A table of crystals that contain zinc with their band gaps

We start from a table of 7 crystals that contain zinc. The columns give the band gaps, which were obtained from optB88-vdW calculations run in Quantum ESPRESSO. The atomic positions and cell shapes were taken from a relaxation with PBE. The mean atomic mass listed here follows from the formula and does not depend on the calculations.

| crystal | structure | mean atomic mass (u) | band gap (eV) |
|---|---|---|---|
| MgZnSeS | P3m1 | 50 | 1.5 |
| MgZn2Cd2Se5 | C2/m | 77 | 0.0 |
| CdZnS2 | P-4m2 | 60 | 1.2 |
| Zn3Se2S | P3m1 | 64 | 1.1 |
| MgZn2Cd2Te5 | C2/m | 102 | 0.0 |
| ZnCdSeS | P3m1 | 72 | 0.5 |
| ZnHgTeS | P3m1 | 106 | 0.0 |

Now compare mean atomic mass with band gap. On the whole, the crystals with a higher mean atomic mass are the ones whose band gap is smaller.